The volume per atom, density and formation energy in this table came from MACE-MPA-0 calculations run in MACE, one for each of the 17 crystals of three elements.

```
crystal,structure,volume per atom (Å³),density (g/cm³),formation energy (eV/atom)
Si2GeS6,C222,28.84,2.055,-0.3013
Na3YBr6,Fm-3m,36.14,2.928,-1.7078
In5AsP4,Imm2,27.23,4.714,-0.2351
Ga7SbAs8,Pm,24.55,5.111,-0.2566
YGaN2,Cm,14.77,5.248,-0.9188
CaCdGe,P-62m,23.38,5.330,-0.4938
In5SbAs4,Cm,30.94,5.343,-0.2113
GaBSb2,R3m,23.73,5.670,0.2703
PbICl,half-Heusler,35.68,5.732,-0.9526
ZrV2N3,I4/mmm,10.23,6.359,-1.2303
LiAg3O2,Pn-3m,15.00,6.688,-0.3413
TiNbN2,R-3m,10.21,6.865,-1.3882
MnRhSi,Pnma,13.84,7.434,-0.6129
AlGaCo2,P4/mmm,11.76,7.575,-0.4512
HfWSi4,F222,14.77,8.895,-0.3253
GaOs2P,P2_1,14.22,14.043,-0.0946
CoAgW2,Pmmm,14.69,15.104,0.4698
```

CoAgW2 stood out with the highest density of the set, 15.104 g/cm³, and Si2GeS6 with the lowest density, 2.055 g/cm³. We saw density run against volume per atom in the main, so that a larger volume per atom usually went with a lower density. Take HfWSi4 and ZrV2N3. HfWSi4 had a larger volume per atom (14.77 Å³ vs. 10.23 Å³) but a higher density (8.895 g/cm³ vs. 6.359 g/cm³), which went against the trend. HfWSi4 took up more room per atom than ZrV2N3, yet it came out denser. That was because its mean atomic mass was higher: 79 u compared with 39 u. Likewise, when we put CoAgW2 next to TiNbN2, CoAgW2 had the larger volume per atom at 14.69 Å³ compared with 10.21 Å³, but for density it was the other way round from what the trend suggested, with 15.104 g/cm³ for CoAgW2 being higher than 6.865 g/cm³ for TiNbN2. Although CoAgW2 had the larger volume per atom, it was the denser of the two. Its atoms weighed 134 u on average, while those of TiNbN2 weighed 42 u, and that accounted for the difference.